The following table summarises gap between filled and empty levels, outward shift of the neighbours and maximum shift of a host atom for 12 point defects in crystals that contain selenium. The values were computed in GPAW at the PBEsol level.

| crystal | crystal structure | defect | gap between filled and empty levels (eV) | mean outward shift of neighbours (Å) | max. shift of a host atom (Å) |
|---|---|---|---|---|---|
| ZnHgSe2 | R3m | Hg-on-Zn antisite, cell of 28 atoms | 0.0 | 0.18 | 0.18 |
| NaBiSe2 | R3m | Se-on-Bi antisite, cell of 32 atoms | 0.0 | -0.07 | 0.14 |
| HfTi2Se6 | – | Ti vacancy, sheet, cell of 35 atoms | 0.0 | 0.07 | 0.09 |
| Zn3CdSe2S2 | Cmm2 | Zn-on-Cd antisite, cell of 32 atoms | 1.2 | -0.15 | 0.15 |
| MnZnSe2 | R3m | Se vacancy (next to 3 Mn and 1 Zn), cell of 27 atoms | 0.3 | -0.50 | 0.80 |
| Zn4Te3Se | Amm2 | Te-on-Se antisite, cell of 32 atoms | 0.9 | 0.13 | 0.14 |
| SrSe2 | I4/mcm | Sr vacancy, cell of 23 atoms | 0.0 | 0.00 | 0.17 |
| YInTeSe | R3m | Y-on-In antisite, cell of 28 atoms | 0.0 | -0.17 | 0.21 |
| GaSe | – | Se vacancy (site 2 of 3), sheet, cell of 35 atoms | 1.3 | -0.26 | 0.45 |
| Al2CdSe4 | I-4 | Al vacancy (site 1 of 2), cell of 34 atoms | 0.3 | -0.51 | 0.92 |
| GeSb2Te3Se | – | Te vacancy (next to 3 Ge and 3 Sb), sheet, cell of 27 atoms | 0.3 | -0.09 | 0.34 |
| Ga2SeS | – | Ga vacancy (next to 1 Ga and 3 S), sheet, cell of 35 atoms | 0.0 | -0.62 | 1.36 |

The outward shift of the neighbours is largest for the Hg-on-Zn antisite in ZnHgSe2, with 0.18 Å, and smallest for the Ga vacancy in Ga2SeS, with -0.62 Å. On the whole, the outward shift of the neighbours is smaller where the maximum shift of a host atom is larger, although the tendency is not strict. One departure from this is found for the Hg-on-Zn antisite in ZnHgSe2 compared with the Se-on-Bi antisite in NaBiSe2. The maximum shift of a host atom is larger for the Hg-on-Zn antisite in ZnHgSe2 (0.18 Å against 0.14 Å), but the outward shift of the neighbours is larger (0.18 Å against -0.07 Å).